### Computed minimum direct gaps for a set of crystals that contain sulfur

Using VASP with TPSS, I calculated the minimum direct gaps of 12 crystals that contain sulfur, and these are the values. I used structures that had been relaxed beforehand with r2SCAN. The mean atomic mass requires no calculation beyond the formula itself.

```
crystal	structure	mean atomic mass (u)	minimum direct gap (eV)
CsCSN	Pnma	47.7	4.579
ZnS	R3m	48.7	2.370
Zn3SeS2	P3m1	56.5	1.752
Cd6Te4SeS	P3	108.0	0.608
MgZn2CdS4	Amm2	49.5	2.074
HfSO	P2_13	75.5	3.629
Pb5Se2S3	Immm	129.0	0.430
KAlTeS	Pmm2	56.4	0.728
HfSnS4	P-4m2	70.9	1.254
Zn6Te4SeS	P3	84.5	0.947
BaPdS2	Imma	77.0	0.662
CdPb2S3	Immm	103.8	1.307
```

As a tendency, the crystals whose mean atomic mass is higher have a smaller minimum direct gap. Compared with KAlTeS, HfSO has a higher mean atomic mass (75.5 u against 56.4 u) and still a minimum direct gap that is larger (3.629 eV against 0.728 eV).

CdPb2S3 likewise does not follow the tendency when compared with BaPdS2. Its mean atomic mass is higher (103.8 u versus 77.0 u), but its minimum direct gap is larger (1.307 eV versus 0.662 eV). The minimum direct gap ranges from 0.430 eV for Pb5Se2S3 to 4.579 eV for CsCSN. For the 3 crystals that contain tellurium, the minimum direct gap averages 0.761 eV, while the others average 2.006 eV.